### A table of distance to the site's neighbours and change in volume per atom for point defects in crystals that contain indium

I calculated the distance to the site's neighbours and change in volume per atom of 11 point defects in crystals that contain indium with PET-MAD-S 1.6, using UPET, and the values are collected below.

```
crystal      crystal structure                                           defect  mean distance to neighbours (Å)  change in volume (%)
InCuPI              I2_12_12_1                                           25% Pd                             2.32                   0.3
AlInAs2                  P-3m1                       Zn-doped, cell of 36 atoms                             2.67                   0.1
AlGa2In2As5                R3m                       Cd-doped, cell of 30 atoms                             2.57                  -0.3
InTe                    I4/mcm  6.25% Se, +1% biaxial strain in the (001) plane                             2.64                  -0.5
InCo3PbS2                 R-3m                       Zn-doped, cell of 28 atoms                             2.71                  -1.0
AlIn2N3                     Cm                                           25% Si                             1.83                  -1.2
CuInS2                   I-42d                                           10% Ga                             2.31                  -1.3
GaInAs2                   P3m1                       Zn-doped, cell of 32 atoms                             2.43                  -1.8
Sc4InN5                   I4/m                       Al-doped, cell of 40 atoms                             2.15                  -1.8
Ca2Mg3In                  R-3m                       Au-doped, cell of 24 atoms                             2.96                  -3.1
Ga3In2Sb5                  R3m                                           20% Ge                             2.58                  -4.8
```

Across these crystals, the change in volume per atom shows no clear dependence on the distance to the site's neighbours. At the top of the range in distance to the site's neighbours is Au-doped Ca2Mg3In with 2.96 Å, at the bottom AlIn2N3 with 25% Si with 1.83 Å.